The table below lists the elastic constant C44, elastic constant C12, Young's modulus and density of states near the Fermi level of 14 crystals that contain phosphorus, calculated with PBEsol in CP2K.

| crystal | C44 (GPa) | C12 (GPa) | Young's modulus (GPa) | DOS within 0.2 eV of the Fermi level (states/eV per atom) |
|---|---|---|---|---|
| Ta2PC (P6_3/mmc) | 221.4 | 129.24 | 400.57 | 0.286 |
| Co2P (antifluorite) | 100.0 | 142.49 | 314.30 | 0.539 |
| TaNbPC (P-6m2) | 65.4 | 222.84 | 134.59 | 0.494 |
| TiP (rock salt) | 61.0 | 39.84 | 227.62 | 0.617 |
| BaTaPO2 (P4/mmm) | 58.9 | 136.85 | 209.68 | 0.203 |
| BaPd2GeP (P4mm) | 48.9 | 54.69 | 101.37 | 0.510 |
| In2Ni3PBr (R3m) | 40.1 | 59.39 | 100.21 | 0.483 |
| Y4PS3 (Pm-3m) | 38.1 | 26.74 | 151.39 | 0.339 |
| ScAlP2 (P4/mmm) | 36.9 | 69.48 | 146.10 | 0.179 |
| GeSnPCl (R3m) | 33.0 | 28.28 | 61.59 | 0.068 |
| InP (rock salt) | 29.6 | 39.63 | 105.14 | 0.537 |
| SnPbPCl (R3m) | 29.5 | 26.39 | 54.49 | 0.060 |
| Y4PSe3 (Pm-3m) | 27.9 | 24.22 | 122.50 | 0.373 |
| AlInSbP (P3m1) | 21.3 | 38.44 | 63.95 | 0.105 |

The elastic constant C12 is highest for TaNbPC and lowest for Y4PSe3, at 222.84 GPa and 24.22 GPa respectively. The elastic constant C44 and the elastic constant C12 tend to rise together: where the elastic constant C44 is higher, the elastic constant C12 is usually higher too. Compare TiP and ScAlP2: the elastic constant C44 is 61.0 GPa for TiP and 36.9 GPa for ScAlP2, so TiP has the higher elastic constant C44. Its elastic constant C12, however, is lower: 39.84 GPa against 69.48 GPa. For the 3 entries that contain tantalum, the elastic constant C12 averages 162.98 GPa. For all other entries it averages 49.96 GPa.